## Results for crystals of three elements: longitudinal speed of sound and basal-plane Drude plasma energy

Calculations with PBE in VASP 6.6.1 provided the longitudinal speed of sound and basal-plane Drude plasma energy of the 6 crystals of three elements collected in the following table.

\begin{tabular}{lrr}
\hline
crystal & longitudinal speed of sound (km/s) & basal-plane Drude plasma energy (eV) \\
\hline
TiTaCo2 (P4/mmm) & 5.311 & 5.0 \\
FeCoNi (I4mm) & 5.566 & 6.1 \\
HfTa2C3 (I4/mmm) & 6.491 & 6.6 \\
HfMoN2 (P-6m2) & 6.830 & 4.2 \\
Zr2HfN3 (I4/mmm) & 7.022 & 8.1 \\
Al3PN2 (P3m1) & 8.453 & 2.5 \\
\hline
\end{tabular}

The highest longitudinal speed of sound in the table belongs to Al3PN2, with 8.453 km/s. The lowest longitudinal speed of sound is that of TiTaCo2, with 5.311 km/s. The longitudinal speed of sound does not follow the basal-plane Drude plasma energy in any recognizable way across the crystals listed. Taken as a group, the 3 crystals that contain nitrogen reach a mean longitudinal speed of sound of 7.435 km/s. The mean for the rest of the table is 5.789 km/s.